### Crystals of space group R3m: elastic constant C11, elastic constant C12 and formation energy

Here are 11 crystals of space group R3m. The elastic constant C11, elastic constant C12 and formation energy in each row come from PBE calculations run in the unnamed code.

```
crystal       C11 (GPa)  C12 (GPa)  formation energy (eV/atom)
BaSrCa2N2Cl2      91.75         33                       -1.45
YSc3InN5         358.81        101                       -1.37
CaZnPI            88.33         20                       -0.97
ZnBe3Se3S        141.91         43                       -0.80
V2MnCoP2         347.00        138                       -0.66
Cd2TeSe           61.35         29                       -0.53
Zn3Be2Te3Se2      89.79         33                       -0.49
K4ZnBiAs          23.02          8                       -0.41
Sn4SeS7           72.11         20                       -0.37
B4P3N            331.63        135                       -0.27
Si9Ge5           162.72         41                        0.02
```

The elastic constant C11 ranges from 23.02 GPa for K4ZnBiAs up to 358.81 GPa for YSc3InN5. Crystals with a higher elastic constant C11 mostly have a higher elastic constant C12 too. Compare CaZnPI and Cd2TeSe. The elastic constant C11 of CaZnPI is higher, 88.33 GPa against 61.35 GPa, but its elastic constant C12 is lower: 20 GPa against 29 GPa. Split the table: 3 crystals contain nitrogen. Their mean elastic constant C11 is 260.73 GPa, against 123.28 GPa for the rest.